The table lists the effective hole mass, band gap and effective electron mass of 10 single layers, calculated with GLLB-SC in GPAW. The geometries come from an earlier relaxation with PBEsol.

| crystal | hole mass (mₑ) | band gap (eV) | electron mass (mₑ) |
|---|---|---|---|
| GaIn2Sb3Te9 | 0.3 | 0.338 | 0.254 |
| Ga3Sb3TeSe6S2 | 0.4 | 0.821 | 0.353 |
| In2Sb2Te2SeS3 | 0.6 | 1.751 | 0.559 |
| HgSbS3 | 1.0 | 2.467 | 0.480 |
| GaBCO | 0.4 | 2.831 | 0.552 |
| WMoO4 | 0.7 | 1.726 | 0.461 |
| PbS | 0.2 | 2.882 | 0.176 |
| ScBCO | 0.5 | 1.653 | 0.684 |
| AsCl3 | 2.9 | 4.674 | 0.767 |
| Pb3SO6 | 1.4 | 4.741 | 0.598 |

- The largest effective electron mass belongs to AsCl3 (0.767 mₑ), the smallest to PbS (0.176 mₑ).
- Broadly, effective electron mass and effective hole mass rise together, so a larger effective electron mass usually means a larger effective hole mass.
- The trend fails for ScBCO against HgSbS3. With the larger effective electron mass (0.684 mₑ against 0.480 mₑ), ScBCO has the smaller effective hole mass (0.5 mₑ against 1.0 mₑ).